We calculated the Fermi velocity, formation energy and density of 6 crystals of space group Cmmm. The method was r2SCAN, and the program was VASP. The results are in the table.

| crystal | mean Fermi velocity (×10⁵ m/s) | formation energy (eV/atom) | density (g/cm³) |
|---|---|---|---|
| Ba3Co | 2.77 | 0.39 | 4.1 |
| AgIr | 3.82 | 0.40 | 15.8 |
| Ta3Ga | 4.48 | -0.11 | 14.7 |
| MoSi | 6.89 | 0.01 | 7.2 |
| Ta2SiGe | 7.80 | -0.14 | 11.9 |
| Ga3Ag | 11.89 | 0.11 | 7.5 |

AgIr had the highest density in the table, 15.8 g/cm³. Ba3Co had the lowest, 4.1 g/cm³. No clear pattern connected density with formation energy among these crystals.